# Table of density of states near the Fermi level, change in volume per atom and distance to the site's neighbours for point defects in crystals that contain tungsten

This page collects calculated density of states near the Fermi level, change in volume per atom and distance to the site's neighbours for 13 point defects in crystals that contain tungsten. The calculations used r2SCAN+SOC in the unnamed plane-wave code.

```
crystal    crystal structure                      defect  DOS within 0.4 eV of the Fermi level (states/eV per atom)  change in volume (%)  mean distance to neighbours (Å)
TaW2Mo2C5               P3m1                      25% Mn                                                       0.33                -2.187                             2.06
WB2                 P6_3/mmc                    12.5% Ga                                                       0.35                11.352                             2.13
WSi4C5                   R3m  Nb-doped, cell of 40 atoms                                                       0.20                 0.687                             2.14
Ti3WC4                  R-3m  Hf-doped, cell of 32 atoms                                                       0.26                 1.463                             2.23
HfWN2                  P-6m2                      25% Zr                                                       0.14                 0.497                             2.36
WN                   WC type                     12.5% F                                                       0.41                 3.755                             2.37
W2B                   I4/mcm  Ga-doped, cell of 24 atoms                                                       0.50                 3.009                             2.48
VCo2WSi2              Pmc2_1                      25% Ni                                                       0.66                 0.426                             2.58
WSi2                  I4/mmm  Rh-doped, cell of 48 atoms                                                       0.25                 0.629                             2.62
Ti3WSi8                 Amm2  In-doped, cell of 36 atoms                                                       0.36                 1.673                             2.64
WSiGe                   I4mm                    11.1% In                                                       0.22                 2.405                             2.75
W                        bcc  Al-doped, cell of 32 atoms                                                       0.37                -0.334                             2.77
Ta15W                  Pm-3m   V-doped, cell of 32 atoms                                                       1.25                -0.772                             2.83
```

Of all entries, WB2 with 12.5% Ga has the largest change in volume per atom, 11.352 %. TaW2Mo2C5 with 25% Mn has the smallest one, -2.187 %. We see no clear pattern between change in volume per atom and distance to the site's neighbours in this set.